**Values of minimum direct gap and effective electron mass for crystals that contain oxygen**

The minimum direct gap and effective electron mass shown here for 10 crystals that contain oxygen come from PBE calculations run in GPAW with local orbitals. The structures used here come from an earlier relaxation with PBEsol. Unlike the other columns, the mean atomic mass is simply worked out from each formula.

```
crystal     structure  minimum direct gap (eV)  mean atomic mass (u)  electron mass (mₑ)
SnSiO4             P2                     2.36                 35.13               0.510
TaPb2BiO6        Amm2                     1.87                 90.03               0.533
CaZnC2O6          R-3                     4.99                 22.55               0.985
CaMgC2O6          R-3                     5.49                 18.44               1.769
LiAl4Cu3O8         C2                     1.41                 27.09               0.605
Li4SnO4           P-1                     2.65                 23.39               0.517
Si3SnO8            C2                     3.58                 27.58               0.832
CaCdC2O6          R-3                     4.40                 27.25               0.877
LiInSn2O6        Pmm2                     0.97                 45.52               0.217
TaPb2SbO6        Amm2                     1.05                 81.31               0.613
```

The largest minimum direct gap in the table belongs to CaMgC2O6, at 5.49 eV, and the smallest minimum direct gap belongs to LiInSn2O6, at 0.97 eV. Crystals with a larger effective electron mass tend to have a larger minimum direct gap as well. Compare TaPb2SbO6 with SnSiO4. Although the effective electron mass of TaPb2SbO6 is larger (0.613 mₑ against 0.510 mₑ), its minimum direct gap is smaller, at 1.05 eV against 2.36 eV. For the 3 crystals that contain calcium, the mean minimum direct gap comes to 4.96 eV. The remaining crystals average 1.98 eV.

These calculations don't settle whether all of the crystals can be made, and some have so far appeared only on paper.